The table lists the elastic constant C13, elastic constant C44 and elastic constant C12 of 7 crystals that contain copper, calculated with SevenNet-0 in SevenNet 0.13.0. Unlike the other columns, the mean atomic mass is obtained directly from the formula and not from the calculations.

| crystal | mean atomic mass (u) | C13 (GPa) | C44 (GPa) | C12 (GPa) |
|---|---|---|---|---|
| Ni2CuAg3Sn2 (P-4m2) | 92.7 | 94 | 16 | 92.55 |
| Al2CuIrRu2 (P4/mmm) | 85.3 | 191 | 76 | 184.63 |
| Zn4CuRu (P6/mmm) | 71.0 | 88 | 20 | 120.22 |
| Co5Cu3 (R-3m) | 60.7 | 110 | 41 | 122.30 |
| AlCoCu2 (P-3m1) | 53.3 | 100 | 43 | 141.07 |
| TiAlCoCu (P4mm) | 49.3 | 130 | 71 | 156.78 |
| GaCuO2 (P3m1) | 41.3 | 87 | 13 | 106.80 |

The elastic constant C13 ranges from 87 GPa for GaCuO2 to 191 GPa for Al2CuIrRu2. Where the elastic constant C44 is higher, the elastic constant C13 is mostly higher too. Zn4CuRu and Ni2CuAg3Sn2 are one exception. Zn4CuRu has the higher elastic constant C44 of the two, 20 GPa compared with 16 GPa, while its elastic constant C13, 88 GPa, is lower than that of Ni2CuAg3Sn2, 94 GPa. The 3 crystals in the table that contain aluminium differ in mean elastic constant C13 from the others: 140 GPa compared with 95 GPa.